Using LDA as implemented in CP2K, we computed the distance to the site's neighbours and change in volume per atom of 12 point defects in crystals that contain indium, and the table shows them side by side.

```
crystal     crystal structure                      defect  mean distance to neighbours (Å)  change in volume (%)
In3AgP2Te2              P-4m2                      25% Ge                           2.5702                   0.8
In3SbAsP                   Cm                       25% S                           2.6456                  −1.3
Al5InN6                    Cm  Pb-doped, cell of 24 atoms                           2.2281                   5.2
YScInN3                  C2/m                    16.7% Cd                           2.4551                   0.3
ZnInAsSe                  R3m  Cd-doped, cell of 28 atoms                           2.6444                   1.4
In5As2P3                I-4m2                      20% Si                           2.3675                  −5.3
In3As2P                  Imm2                    6.67% Ge                           2.4562                  −0.6
InBi              zinc blende  Sn-doped, cell of 32 atoms                           2.9039                   0.7
GaIn5As5P                P3m1  Ge-doped, cell of 36 atoms                           2.5603                  −0.1
ZnIn2S4                   R3m                    6.25% Sb                           2.8635                   2.6
In3AsP2                  P3m1  Si-doped, cell of 24 atoms                           2.5397                   0.5
InCuSe2                 I-42d                    12.5% Cd                           2.6064                  −0.3
```

Knowing the change in volume per atom of a crystal here says little about its distance to the site's neighbours. In5As2P3 with 20% Si has the smallest change in volume per atom in the set, −5.3 %, while that of Pb-doped Al5InN6 is the largest, at 5.2 %. A mean change in volume per atom of −1.0 % for the 6 crystals that contain phosphorus stands against 1.6 % for all the others.